Results for the minimum optical phonon frequency, maximum zone-centre phonon frequency without LO shift and volume per atom of crystals that contain sulfur

We calculated the minimum optical phonon frequency, maximum zone-centre phonon frequency without LO shift and volume per atom of 9 crystals that contain sulfur with optB88-vdW, using CP2K, and collected the results in the table below. Values of the mean atomic mass were taken from the formula of each crystal rather than from the calculations.

| crystal | structure | min. optical phonon at Γ (cm⁻¹) | max. phonon at Γ, no LO shift (cm⁻¹) | mean atomic mass (u) | volume per atom (Å³) |
|---|---|---|---|---|---|
| Cd4TeSeS2 | P4mm | 23.9 | 255 | 90.04 | 25.27 |
| ZrHfSe3S | P3m1 | 17.6 | 310 | 89.78 | 24.79 |
| HfSnSe2S2 | P3m1 | 26.2 | 314 | 86.54 | 24.87 |
| PtGe3Se2S2 | Imm2 | -115.4 | 226 | 79.38 | 20.71 |
| Ga2CdS4 | spinel | 92.7 | 380 | 54.30 | 20.98 |
| SnSeS | P-3m1 | 27.7 | 304 | 76.58 | 25.44 |
| SnS2 | Pa-3 | -55.6 | 283 | 60.94 | 22.37 |
| Zr3SeS5 | R3 | 63.5 | 317 | 56.99 | 23.15 |
| Cu2ZnSnS4 | I-42m | 53.6 | 315 | 54.93 | 20.76 |

- The calculations placed Ga2CdS4 at the top of the range in minimum optical phonon frequency, with 92.7 cm⁻¹, and PtGe3Se2S2 at the bottom, with -115.4 cm⁻¹.
- A higher maximum zone-centre phonon frequency without LO shift was, as a rule, accompanied by a higher minimum optical phonon frequency.
- The comparison of ZrHfSe3S with Cd4TeSeS2 ran counter to this: a maximum zone-centre phonon frequency without LO shift of 310 cm⁻¹ against 255 cm⁻¹ came with a minimum optical phonon frequency of 17.6 cm⁻¹ against 23.9 cm⁻¹, so the minimum optical phonon frequency of ZrHfSe3S was lower.

The table reported imaginary phonon frequencies as negative numbers. Any such entry meant that the structure was not stable in the given form.